For 10 films that contain manganese, the table shows the density of states near the Fermi level, net spin moment per atom and work function. These were obtained from PBE calculations in CP2K. All structures had first been relaxed with PBEsol.

\begin{tabular}{lrrrrr}
\hline
crystal & crystal structure & film & DOS within 0.2 eV of the Fermi level (states/eV per atom) & net moment per atom (μB) & work function (eV) \\
\hline
MnGa2Ni4Re(100) & – & 8 Å, Re at the surface & 0.96 & 0.6 & 4.90 \\
CaMnSi(100) & P4/nmm & 7.8 Å & 0.52 & 0.7 & 3.32 \\
Y5Mn5Al3Ga2(100) & – & 10 Å, Ga at the surface & 0.93 & 0.9 & 3.57 \\
YMnAl(100) & – & 10 Å, Al at the surface & 0.91 & 0.9 & 3.61 \\
MnP(100) & Pnma & 7.7 Å & 0.67 & 1.0 & 4.64 \\
MnSn2(101) & I4/mcm & 4.1 Å & 0.70 & 1.0 & 4.30 \\
MnGaNi2(100) & – & 8 Å, Mn at the surface & 0.71 & 1.1 & 4.47 \\
SrMn2As2(11-20) & P-3m1 & 5.9 Å & 0.59 & 1.1 & 3.23 \\
MnFeNi3(100) & – & 7 Å, Mn at the surface & 0.86 & 1.7 & 4.23 \\
MnRh(110) & CsCl type & 12.7 Å & 0.91 & 2.1 & 4.28 \\
\hline
\end{tabular}

Knowing the density of states near the Fermi level of a crystal here says little about its net spin moment per atom. The net spin moment per atom is largest for MnRh(110), with 2.1 μB. It is smallest for MnGa2Ni4Re(100), with 0.6 μB.